Density of states near the Fermi level, mean nearest-neighbour distance and density of crystals of four elements

Tabulated are calculated density of states near the Fermi level, mean nearest-neighbour distance and density (PW91, VASP) for 16 crystals of four elements.

| crystal | structure | DOS within 0.2 eV of the Fermi level (states/eV per atom) | mean nearest-neighbour distance (Å) | density (g/cm³) |
|---|---|---|---|---|
| TiNbPb2O6 | P4/mmm | 0.258 | 2.153 | 8.22 |
| Na2VZnO4 | P-6m2 | 0.160 | 1.957 | 3.52 |
| SrCaCu2O4 | I4/mmm | 0.191 | 2.114 | 5.14 |
| Zr2HfTaN4 | P-6m2 | 0.372 | 2.251 | 10.65 |
| TaSnPbC | P3m1 | 0.608 | 2.343 | 9.64 |
| CaAl2GaAs | P3m1 | 0.205 | 2.640 | 3.56 |
| NbAlW3N5 | P3m1 | 0.411 | 2.169 | 11.96 |
| HfTi3Si2Ge2 | Pm | 0.306 | 2.568 | 6.69 |
| HfTiVN3 | P3m1 | 0.517 | 2.142 | 8.77 |
| TaNbCN | P3m1 | 0.412 | 2.218 | 11.32 |
| HfTaWC | P-6m2 | 0.894 | 2.387 | 14.94 |
| VSnPbC | P3m1 | 0.805 | 2.236 | 7.56 |
| Ga2InAsN2 | P3m1 | 0.120 | 2.124 | 5.85 |
| HfMoCN | P3m1 | 0.368 | 2.219 | 11.06 |
| HfTiWN3 | P3m1 | 0.468 | 2.180 | 11.90 |
| VWCN | R3m | 0.464 | 2.075 | 10.88 |

The density of states near the Fermi level is highest for HfTaWC, at 0.894 states/eV per atom, and lowest for Ga2InAsN2, at 0.120 states/eV per atom. Where the density of states near the Fermi level is higher, the density is usually higher too. One departure: VSnPbC exceeds NbAlW3N5 in density of states near the Fermi level (0.805 states/eV per atom against 0.411 states/eV per atom), while its density of 7.56 g/cm³ is lower than the 11.96 g/cm³ of NbAlW3N5. Averaged over the 6 crystals that contain carbon, the density of states near the Fermi level is 0.592 states/eV per atom. The remaining crystals average 0.301 states/eV per atom.